Sheets that contain phosphorus: mean nearest-neighbour distance and minimum direct gap

In this exercise we work with 10 sheets that contain phosphorus, whose mean nearest-neighbour distance and minimum direct gap were computed at the PBE level in CP2K 2026.2.

| crystal | mean nearest-neighbour distance (Å) | minimum direct gap (eV) |
|---|---|---|
| Al3P2N | 1.9680 | 1.9 |
| AlBP2 | 1.9678 | 1.8 |
| CoPS4 | 2.0995 | 1.0 |
| Ga3P2N | 2.0044 | 0.9 |
| P2Te2S | 2.6705 | 0.8 |
| WPCl | 2.4715 | 0.8 |
| BiPTe2Se | 2.8862 | 0.8 |
| TaNbIn2P4Cl4 | 2.4903 | 0.4 |
| TaNbIn2P4I4 | 2.6331 | 0.4 |
| WPBr | 2.5186 | 0.3 |

Of all entries, Al3P2N shows the largest minimum direct gap (1.9 eV), while WPBr shows the smallest (0.3 eV). Next, set mean nearest-neighbour distance against minimum direct gap. On the whole, the crystals with a larger mean nearest-neighbour distance are those with a smaller minimum direct gap.

BiPTe2Se runs against this trend. Its mean nearest-neighbour distance is larger than that of WPBr (2.8862 Å against 2.5186 Å), yet its minimum direct gap is larger (0.8 eV against 0.3 eV). P2Te2S and TaNbIn2P4Cl4 do not follow the tendency either. Here P2Te2S has the larger mean nearest-neighbour distance, at 2.6705 Å against 2.4903 Å for TaNbIn2P4Cl4, while its minimum direct gap is larger, with 0.8 eV against 0.4 eV.